Below are the formation energy, mean nearest-neighbour distance and density of 9 crystals of space group P3m1. They were calculated, not measured. The method was SevenNet-l3i5, and the program was SevenNet. The mean atomic mass depends only on the formula. It is not an output of the calculations.

```
crystal	formation energy (eV/atom)	mean nearest-neighbour distance (Å)	mean atomic mass (u)	density (g/cm³)
AlGaBN3	-0.73	1.7433	25	4.401
TiSi2SnO8	-2.44	1.6638	29	2.224
Si11Pb	0.14	2.4055	43	3.211
GaAgSO	-0.55	2.1715	56	5.582
Al2InSb2As	-0.22	2.6206	81	4.476
TiTaSnC	0.48	2.3465	90	8.088
SiSnPbC	0.60	2.2255	92	6.701
Co2RhIr	0.00	2.5169	103	13.395
CdHgTeSe	-0.34	2.7417	130	6.413
```

The largest mean nearest-neighbour distance in the table belongs to CdHgTeSe, with 2.7417 Å. The smallest belongs to TiSi2SnO8, with 1.6638 Å. The table shows a tendency. A larger mean nearest-neighbour distance usually comes with a higher mean atomic mass. Compare Si11Pb with SiSnPbC. Si11Pb has the larger mean nearest-neighbour distance of the two, 2.4055 Å against 2.2255 Å. Its mean atomic mass is still lower, 43 u against 92 u. This pair is an exception.